## Results for crystals of space group P4/mmm: mean nearest-neighbour distance, density and minimum direct gap

Below are the mean nearest-neighbour distance, density and minimum direct gap of 8 crystals of space group P4/mmm. They were calculated, not measured. The method was PBE+D3(BJ)-ATM, and the program was the unnamed code. The mean atomic mass was taken from the formula. The calculations do not affect it. Limitation: the calculations say nothing about whether the crystals can be made. Some exist only on paper.

| crystal | mean nearest-neighbour distance (Å) | density (g/cm³) | mean atomic mass (u) | minimum direct gap (eV) |
|---|---|---|---|---|
| ZrTiO4 | 2.1291 | 5.535 | 33.85 | 1.5 |
| Sc3GaN4 | 2.1748 | 4.966 | 32.58 | 0.2 |
| ZrHfO4 | 2.1993 | 8.435 | 55.62 | 3.4 |
| BaSrHf2O6 | 2.2427 | 7.827 | 67.79 | 3.9 |
| Ba2ZrSnO6 | 2.2521 | 6.604 | 58.06 | 2.5 |
| Ba2ZrHfO6 | 2.2690 | 7.197 | 64.04 | 3.5 |
| ScInN2 | 2.2839 | 6.471 | 46.95 | 0.9 |
| RbGeIBr2 | 3.0094 | 4.182 | 88.96 | 0.3 |

In most pairs of crystals, the one with the larger minimum direct gap also has the higher density. ZrTiO4 does not fit this pattern when set beside ScInN2. Its minimum direct gap is larger, 1.5 eV against 0.9 eV. Its density is lower, 5.535 g/cm³ against 6.471 g/cm³. The largest minimum direct gap in the table belongs to BaSrHf2O6, with 3.9 eV. The smallest belongs to Sc3GaN4, with 0.2 eV.